Using VASP with r2SCAN, we computed the elastic constant C44, elastic constant C13 and elastic constant C12 for a set of 7 crystals that contain silicon, listed in the table that follows.

| crystal | structure | C44 (GPa) | C13 (GPa) | C12 (GPa) |
|---|---|---|---|---|
| SiGe | P6_3mc | 53.84 | 29 | 45.4 |
| TiNbSi2 | P4/mmm | 20.60 | 52 | 158.0 |
| SiGe | I-4m2 | 75.03 | 54 | 25.9 |
| Si2Ge | I-4m2 | 80.58 | 55 | 25.5 |
| SiSnC2 | P6_3mc | 98.85 | 62 | 95.2 |
| Si2C | P3m1 | 72.87 | 103 | 32.9 |
| Co3IrSi4 | R3 | 106.69 | 174 | 173.6 |

The elastic constant C44 and the elastic constant C13 follow each other fairly well. A higher elastic constant C44 usually means a higher elastic constant C13. An exception to this trend shows up with Si2Ge and Si2C. Although Si2Ge has the higher elastic constant C44 of the two (80.58 GPa against 72.87 GPa), its elastic constant C13 is lower, at 55 GPa against 103 GPa. Among these crystals, Co3IrSi4 has the highest elastic constant C44, at 106.69 GPa, while TiNbSi2 has the lowest elastic constant C44, at 20.60 GPa.